We calculated the defect formation energy and maximum shift of a host atom of 12 point defects in crystals that contain nickel. The calculations used MACE-MPA-0 and were run in MACE.

```
crystal       crystal structure                                                             defect  defect formation energy (eV)  max. shift of a host atom (Å)
Co2NiSi6                 I4/mmm                                Si-on-Co antisite, cell of 45 atoms                         3.075                          0.138
NiSi2                  fluorite                                   C interstitial, cell of 25 atoms                         2.901                          0.595
Al3NiPd                    P3m1                                Al-on-Pd antisite, cell of 30 atoms                         1.907                          0.140
InNi3Bi                   P-6m2                                Ni-on-In antisite, cell of 30 atoms                         1.886                          0.129
CoNi                       R-3m                                       Ni vacancy, cell of 31 atoms                         1.755                          0.030
NiPd2IrGe2               P2_1/m  Ni-on-Ge antisite (next to 3 Ir, 1 Ni and 5 Pd), cell of 24 atoms                         1.737                          0.141
CoNi3Si8                   Pmmm         Si vacancy (next to 2 Co, 2 Ni and 6 Si), cell of 23 atoms                         1.297                          0.085
GaNi6Sn                   P-6m2                         Ni vacancy (site 2 of 2), cell of 23 atoms                         0.878                          0.116
VNiSi              half-Heusler                                 Ni-on-V antisite, cell of 24 atoms                         0.569                          0.065
Fe3CoNi8                   Cmmm       Co-on-Fe antisite (next to 2 Co and 10 Ni), cell of 24 atoms                         0.386                          0.012
Ni3Pd2Pt3Si4                 Pm                  Pt-on-Ni antisite (4-fold site), cell of 24 atoms                        -0.062                          0.128
AlCoNiRu                  F-43m                                Ni-on-Co antisite, cell of 32 atoms                        -0.282                          0.018
```

The defect formation energy is highest for the Si-on-Co antisite in Co2NiSi6 (3.075 eV) and lowest for the Ni-on-Co antisite in AlCoNiRu (-0.282 eV). The defect formation energy and the maximum shift of a host atom tend to rise together. A higher defect formation energy usually comes with a larger maximum shift of a host atom. The Ni vacancy in CoNi and the Pt-on-Ni antisite in Ni3Pd2Pt3Si4 break the tendency. With 1.755 eV, the Ni vacancy in CoNi has a higher defect formation energy than the Pt-on-Ni antisite in Ni3Pd2Pt3Si4, which has -0.062 eV. Yet the maximum shift of a host atom of the Ni vacancy in CoNi, 0.030 Å, is smaller than that of the Pt-on-Ni antisite in Ni3Pd2Pt3Si4, 0.128 Å. The defect energies are for neutral defects. Atoms are exchanged with the pure elements.